Calculated volume per atom, density and density of states near the Fermi level for crystals that contain scandium

For 8 crystals that contain scandium, I give the volume per atom, density and density of states near the Fermi level below. These are calculated values, obtained with vdW-DF-C09 as implemented in SIESTA. The mean atomic mass is not a calculated result. It follows directly from the formula.

```
crystal     structure  volume per atom (Å³)  density (g/cm³)  DOS within 0.2 eV of the Fermi level (states/eV per atom)  mean atomic mass (u)
ScCl             R-3m                22.422             2.98                                                      1.720                  40.2
ScSe        rock salt                19.971             5.15                                                      0.597                  62.0
ScS         rock salt                17.197             3.72                                                      0.503                  38.5
ScGa3      Cu3Au type                16.931             6.23                                                      0.452                  63.5
ScAg4            I4/m                17.253             9.17                                                      0.351                  95.3
ScRuGe          P-62m                15.985             7.57                                                      0.308                  72.9
ScAgGe          P-62m                18.136             6.88                                                      0.184                  75.2
ScGeSbTe4         R3m                29.866             5.96                                                      0.114                 107.1
```

The mean atomic mass and the density of states near the Fermi level tend to move in opposite directions in this table. Compare ScCl with ScS: ScCl has the higher mean atomic mass (40.2 u versus 38.5 u), but a density of states near the Fermi level (1.720 states/eV per atom) that is higher than that of ScS (0.503 states/eV per atom). The highest density of states near the Fermi level in the table belongs to ScCl, at 1.720 states/eV per atom, and the lowest to ScGeSbTe4, at 0.114 states/eV per atom.